Computed values of distance to the site's neighbours and maximum gap near the Fermi level for bromine-doped crystals

Listed below are 10 bromine-doped crystals with their distance to the site's neighbours and maximum gap near the Fermi level. The values were calculated in GPAW at the PBE level.

| crystal | crystal structure | defect | mean distance to neighbours (Å) | max. gap near the Fermi level (eV) |
|---|---|---|---|---|
| Bi3SbTe6 | – | Br-doped, sheet, cell of 20 atoms | 3.299 | 0.523 |
| SrI2 | Pnma | Br-doped, cell of 24 atoms | 3.136 | 3.828 |
| SnBiSbS4 | – | Br-doped, sheet, cell of 28 atoms | 3.112 | 0.612 |
| Cd2SeS | P-4m2 | Br-doped, cell of 32 atoms | 2.927 | 0.677 |
| GeSe | – | Br-doped, sheet, cell of 36 atoms | 2.923 | 0.986 |
| ZnCd3S4 | P-43m | Br-doped, cell of 32 atoms | 2.851 | 1.136 |
| WS2 | – | Br-doped, sheet, cell of 36 atoms | 2.669 | 1.641 |
| SiGeSe2S2 | C2 | Br-doped, cell of 36 atoms | 2.631 | 0.703 |
| LiI | wurtzite | Br-doped, cell of 36 atoms | 2.601 | 4.356 |
| LiCl | wurtzite | Br-doped, cell of 48 atoms | 2.525 | 5.737 |

In most cases, a larger distance to the site's neighbours went with a smaller maximum gap near the Fermi level. One counterexample was Br-doped SrI2, whose distance to the site's neighbours of 3.136 Å was larger than that of Br-doped SiGeSe2S2, at 2.631 Å. Its maximum gap near the Fermi level, 3.828 eV, was nevertheless larger than the 0.703 eV found for Br-doped SiGeSe2S2. No crystal in the table had a distance to the site's neighbours above that of Br-doped Bi3SbTe6, which was 3.299 Å, or below that of Br-doped LiCl, which was 2.525 Å.